### A table of crystals of three elements and their band gap, effective electron mass and effective hole mass

The table lists 9 crystals of three elements. For each one it gives the band gap, effective electron mass and effective hole mass. All values were calculated with TASK in GPAW. The atom positions and cell shapes come from an earlier relaxation with HSE06.

<table>
<tr><th>crystal</th><th>structure</th><th>band gap (eV)</th><th>electron mass (mₑ)</th><th>hole mass (mₑ)</th></tr>
<tr><td>AlCuTe2</td><td>Ama2</td><td>0.85</td><td>0.2</td><td>0.4</td></tr>
<tr><td>NaAsSe2</td><td>R3m</td><td>1.22</td><td>0.2</td><td>0.7</td></tr>
<tr><td>Sr3CaO4</td><td>Pm-3m</td><td>4.95</td><td>0.6</td><td>1.0</td></tr>
<tr><td>BaSr3O4</td><td>Pm-3m</td><td>3.97</td><td>0.5</td><td>0.9</td></tr>
<tr><td>GePb3Te4</td><td>R3m</td><td>1.51</td><td>0.3</td><td>0.4</td></tr>
<tr><td>ScInS2</td><td>R3m</td><td>0.94</td><td>0.4</td><td>0.3</td></tr>
<tr><td>ScCuSe2</td><td>R-3m</td><td>1.66</td><td>0.9</td><td>0.5</td></tr>
<tr><td>MgPbP2</td><td>I-42d</td><td>1.32</td><td>0.2</td><td>0.3</td></tr>
<tr><td>GaCuTe2</td><td>I-42d</td><td>1.08</td><td>0.1</td><td>0.2</td></tr>
</table>

At the top for effective electron mass stands ScCuSe2, with 0.9 mₑ. At the bottom stands GaCuTe2, with 0.1 mₑ. As a rule, the band gap goes up with the effective electron mass. It is a tendency, not a law. Not every crystal fits. ScInS2 has a larger effective electron mass than MgPbP2, 0.4 mₑ against 0.2 mₑ. Yet its band gap is smaller, 0.94 eV against 1.32 eV. The same happens with AlCuTe2 and GaCuTe2. Of the two, AlCuTe2 has the larger effective electron mass (0.2 mₑ against 0.1 mₑ). Its band gap, though, is smaller: 0.85 eV against 1.08 eV. 3 crystals in the table contain tellurium. Their mean effective electron mass is 0.2 mₑ. For the rest, it is 0.5 mₑ.